# Palladium-doped crystals, substitution energy and change in volume per atom

Below are substitution energy and change in volume per atom for 8 palladium-doped crystals. The values were computed with PET-OMat-S, using UPET.

```
crystal   crystal structure                                                               defect  substitution energy (eV)  change in volume (%)
FeNi3            Cu3Au type                                           Pd-doped, cell of 32 atoms                       0.2                  1.53
AlNiCuRu              F-43m                                           Pd-doped, cell of 32 atoms                       0.1                  1.38
Al4NiRu3              Im-3m                                           Pd-doped, cell of 32 atoms                      -0.6                  0.86
Al3CuPt                P3m1   Pd-doped, +2% biaxial strain in the (0001) plane, cell of 45 atoms                       0.6                 -0.04
Pt3Rh                P4/mmm  Pd-doped, +2.4% biaxial strain in the (001) plane, cell of 32 atoms                       0.0                 -0.09
Cu6PtAs               Fm-3m                                           Pd-doped, cell of 32 atoms                       0.2                 -0.12
CuPt7                 Fm-3m                                           Pd-doped, cell of 32 atoms                       0.0                 -0.13
CdSe               wurtzite                                           Pd-doped, cell of 36 atoms                       2.1                 -0.97
```

For these crystals, change in volume per atom and substitution energy are not related in any evident way. The change in volume per atom of Pd-doped FeNi3, 1.53 %, is the largest in the table. That of Pd-doped CdSe, -0.97 %, is the smallest.